The effective electron mass and volume per atom in this table come from TPSS calculations in VASP and cover 15 crystals of space group R-3m.

```
crystal	electron mass (mₑ)	volume per atom (Å³)
KSbS2	0.251	26.512
AgAu3O2	0.800	17.877
SrCN2	0.594	17.510
CuBiF4	0.886	14.294
InCuO2	0.485	14.035
YInN2	0.168	13.725
CuSbF4	1.056	13.632
Y4Hf3SnO14	0.630	13.042
CuScO2	0.703	12.982
CuPF4	1.223	12.184
CuAsF4	1.126	12.179
Y4Ti3SnO14	1.637	12.133
YAlN2	0.312	11.516
GaInN2	0.087	11.225
InAlN2	0.169	10.616
```

Of all entries, KSbS2 has the largest volume per atom, at 26.512 Å³, and InAlN2 has the smallest, at 10.616 Å³. Effective electron mass does not follow volume per atom in any obvious way in these data.